Results for crystals of two elements: density and volume per atom

The values in this table were calculated, not taken from elsewhere: density and volume per atom for 12 crystals of two elements, from RPBE runs in VASP. The mean atomic mass was not a result of the calculations but followed from the formula. RPBE usually gives volumes slightly larger than measured, and so densities slightly too low.

| crystal | structure | density (g/cm³) | volume per atom (Å³) | mean atomic mass (u) |
|---|---|---|---|---|
| CaCl2 | rutile | 1.98 | 31.0 | 36.99 |
| WC | Cmmm | 13.52 | 12.0 | 97.93 |
| LiH | rock salt | 0.79 | 8.3 | 3.97 |
| BiTe | rock salt | 7.88 | 35.5 | 168.29 |
| ZnS | P6_3mc | 3.86 | 21.0 | 48.72 |
| Ta2H | C222 | 15.13 | 13.3 | 120.97 |
| AlSn | WC type | 4.66 | 26.0 | 72.85 |
| TiO | P4/mmm | 3.04 | 17.4 | 31.93 |
| NbAs | I4_1md | 7.74 | 18.0 | 83.91 |
| YSb | rock salt | 5.70 | 30.7 | 105.33 |
| MgS | rock salt | 2.56 | 18.3 | 28.18 |
| Rb3Ba | I4/mmm | 1.78 | 91.8 | 98.43 |

There was a general tendency for a higher mean atomic mass to go with a higher density. One exception was Rb3Ba: its mean atomic mass was higher than that of ZnS (98.43 u against 48.72 u), yet its density was lower (1.78 g/cm³ against 3.86 g/cm³). Rb3Ba came out less dense than ZnS even though its atoms were heavier. This was because they took up more room, 91.8 Å³ per atom against 21.0 Å³, and density is the mean atomic mass divided by the volume per atom. Another exception was YSb. Its mean atomic mass of 105.33 u was higher than the 97.93 u of WC, but its density, 5.70 g/cm³, was lower than the 13.52 g/cm³ of WC. WC had the lighter atoms, yet YSb was less dense. The reason was the larger volume per atom of YSb, 30.7 Å³ compared with 12.0 Å³, since density is the mean atomic mass divided by the volume per atom. In terms of density, Ta2H was at the top with 15.13 g/cm³ and LiH at the bottom with 0.79 g/cm³.